This page collects the calculated mean nearest-neighbour distance and band gap of 15 crystals of space group P3m1, obtained with r2SCAN+D3(BJ) in GPAW 26.7.0. The mean atomic mass is not a calculated result but follows from the formula.

```
crystal	mean nearest-neighbour distance (Å)	band gap (eV)	mean atomic mass (u)
HfTiTeSe2S	2.60	0.00	90.7
VReTe3S	2.58	0.00	108.7
AlGaInAs3	2.49	0.47	72.7
In3SbAs2	2.66	0.00	102.7
AlB5PN5	1.61	0.00	15.2
GaBiTeSe2	2.80	0.00	112.8
W2SeS3	2.43	0.98	90.5
GaInSb2	2.69	0.00	107.0
ZrSnS4	2.56	1.34	56.4
ZnCd2Te2S	2.62	0.35	96.2
TaMoSeS3	2.45	0.00	75.3
Mg2BrCl3	2.53	5.49	39.1
Hf3TeSe5	2.69	0.00	117.5
TiWSeS3	2.44	0.00	67.8
Nb3ReSe4S4	2.49	0.00	75.8
```

GaBiTeSe2 has the largest mean nearest-neighbour distance in the table, 2.80 Å, and AlB5PN5 the smallest mean nearest-neighbour distance, 1.61 Å. Crystals with a larger mean nearest-neighbour distance mostly have a higher mean atomic mass as well. One exception is ZrSnS4 compared with W2SeS3: a larger mean nearest-neighbour distance (2.56 Å against 2.43 Å), but a lower mean atomic mass (56.4 u against 90.5 u). The mean nearest-neighbour distance of VReTe3S and of ZrSnS4 is almost equal, 2.58 Å and 2.56 Å, yet the mean atomic mass differs clearly, 108.7 u against 56.4 u.